**Band gaps of crystals of space group C2/c from calculation**

We calculate the band gaps of 8 crystals of space group C2/c with vdW-DF-cx, using SIESTA, and collect the results in the table below. The crystal structures were relaxed with PBEsol before these calculations. You do not need a calculation for the mean atomic mass, since the formula already gives it.

\begin{tabular}{lrr}
\hline
crystal & band gap (eV) & mean atomic mass (u) \\
\hline
Sr2ScTaO6 & 3.41 & 50 \\
Sr2ScNbO6 & 2.98 & 41 \\
Sr2ScBiO6 & 1.78 & 53 \\
CsReN2F2 & 1.08 & 64 \\
Sc3GaN4 & 0.67 & 33 \\
Sc2AlN3 & 0.48 & 26 \\
NiPd3 & 0.00 & 94 \\
Co2NiSi6 & 0.00 & 38 \\
\hline
\end{tabular}

Split the table into the 3 crystals that contain oxygen and the rest. The mean band gap is 2.72 eV in the first group and 0.45 eV in the second. The mean atomic mass and the band gap show no clear relation in this table.